# Calculated elastic constant C13 and longitudinal speed of sound for crystals that contain oxygen

I ran SevenNet-l3i5 calculations in SevenNet for 9 crystals that contain oxygen, and the table collects their elastic constant C13 and longitudinal speed of sound.

| crystal | C13 (GPa) | longitudinal speed of sound (km/s) |
|---|---|---|
| SiCO4 (I4_1md) | 140.69 | 9.57 |
| Al3InO6 (R3) | 104.40 | 8.29 |
| MgSnO3 (R32) | 84.71 | 6.64 |
| LaYMn2O6 (P-3m1) | 117.45 | 6.47 |
| KGdRu2O6 (P4/mmm) | 138.57 | 6.21 |
| ThSO (P4/nmm) | 90.02 | 4.83 |
| EuAgO2 (R-3m) | 69.07 | 4.25 |
| RbBiO2 (R-3m) | 36.37 | 3.87 |
| PbSb2O6 (R3) | 19.83 | 2.99 |

Crystals with a higher longitudinal speed of sound mostly have a higher elastic constant C13 as well, though not in every case. Al3InO6 does not fit the trend. Compared with KGdRu2O6, its longitudinal speed of sound is higher (8.29 km/s against 6.21 km/s), while its elastic constant C13 is lower (104.40 GPa against 138.57 GPa).